Calculated maximum atomic spin moment and maximum gap near the Fermi level of point defects in crystals that contain scandium

The table below lists maximum atomic spin moment and maximum gap near the Fermi level for 7 point defects in crystals that contain scandium. All values were calculated at the LDA level with CP2K 2026.2. The crystal structures had been relaxed with PBEsol before these calculations.

<table>
<tr><th>crystal</th><th>crystal structure</th><th>defect</th><th>max. spin moment of an atom (μB)</th><th>max. gap near the Fermi level (eV)</th></tr>
<tr><td>ScAlGa2N4</td><td>P-42m</td><td>6.25% C</td><td>0.66</td><td>1.5</td></tr>
<tr><td>ScGa2InO6</td><td>P-3m1</td><td>Zn-doped, cell of 30 atoms</td><td>0.24</td><td>1.9</td></tr>
<tr><td>Sc2O3</td><td>P-3m1</td><td>5.56% N</td><td>0.72</td><td>2.7</td></tr>
<tr><td>Y3ScO6</td><td>P3m1</td><td>Cl-doped, cell of 30 atoms</td><td>0.20</td><td>3.4</td></tr>
<tr><td>ScIn3O6</td><td>R3</td><td>8.33% Cd</td><td>0.13</td><td>1.8</td></tr>
<tr><td>ScGaInN3</td><td>Imm2</td><td>N interstitial, −2.4% biaxial strain in the (001) plane, cell of 31 atoms</td><td>0.35</td><td>0.5</td></tr>
<tr><td>YScGa4N6</td><td>Cm</td><td>25% Zn</td><td>0.30</td><td>2.3</td></tr>
</table>

Within this set, the maximum atomic spin moment does not follow the maximum gap near the Fermi level in any evident way. The mean maximum atomic spin moment is 0.24 μB over the 3 crystals that contain indium and 0.47 μB over all other entries.